For 10 crystals that contain gallium I ran PBE calculations in CP2K 2026.2. The table shows the resulting minimum direct gap, density and volume per atom. The mean atomic mass in the table is taken from the formula and is not a calculation result.

```
crystal	structure	minimum direct gap (eV)	mean atomic mass (u)	density (g/cm³)	volume per atom (Å³)
ScAlGaBiO6	R3	2.982	44.66	6.5	11.36
YGa2InO6	R3	2.298	43.92	6.0	12.10
LuGa3O6	Cm	2.107	48.01	6.2	12.80
Al2GaInP4	P-4m2	1.647	45.30	3.4	22.22
Sc5GaN6	Cm	1.558	31.55	3.9	13.27
GaAgO2	P6_3/mmc	1.536	52.40	6.9	12.63
NaGaO2	P6_3/mmc	1.222	31.18	4.0	12.95
Y2Ga3N5	I4/mmm	0.559	45.70	6.2	12.28
YSc2GaN4	I4/mmm	0.545	38.07	5.2	12.12
Ga3SbP2	I-4m2	0.267	65.48	4.6	23.80
```

Of all the entries, Ga3SbP2 comes out with the largest volume per atom (23.80 Å³), while the smallest volume per atom belongs to ScAlGaBiO6 (11.36 Å³). The volume per atom and the density run against each other fairly well: a larger volume per atom mostly means a lower density, with some exceptions.

It doesn't hold for every pair. For GaAgO2 I get a volume per atom of 12.63 Å³ and a density of 6.9 g/cm³, for YGa2InO6 a volume per atom of 12.10 Å³ and a density of 6.0 g/cm³, so GaAgO2 has the larger volume per atom but its density is higher. The mean atomic mass explains it. For GaAgO2 it is 52.40 u, compared with 43.92 u for YGa2InO6, and that more than makes up for the larger volume per atom of GaAgO2.

Because PBE usually overestimates volumes slightly, the densities here are likely a little low.